Calculated band gap and mean nearest-neighbour distance of crystals of two elements

Using PBE+D4 as implemented in CP2K, the band gap and mean nearest-neighbour distance were computed for 10 crystals of two elements. The table summarizes these values. The mean atomic mass is derived from the composition given by the formula, not from any calculation.

```
crystal  structure  mean atomic mass (u)  band gap (eV)  mean nearest-neighbour distance (Å)
HgO         P3_221                   108          1.076                               2.0836
ZnS            R3m                    49          2.148                               2.3304
BiTe3          R3m                   148          0.000                               3.1794
P3N5          Imm2                    20          2.574                               1.6730
SiO2        P3_221                    20          6.327                               1.6249
Se2S            C2                    63          0.834                               2.2918
K3Ba         Fm-3m                    64          0.000                               4.5088
CaCu5        F-43m                    60          0.000                               2.6049
AuSe          C2/m                   138          0.000                               2.5017
CdAu     CsCl type                   155          0.000                               2.8923
```

As a rule, though not without exceptions, the crystals whose band gap is larger are those whose mean nearest-neighbour distance is smaller. The comparison of ZnS with HgO runs against this pattern. Although ZnS has a larger band gap (2.148 eV versus 1.076 eV), its mean nearest-neighbour distance of 2.3304 Å is larger than that of HgO (2.0836 Å).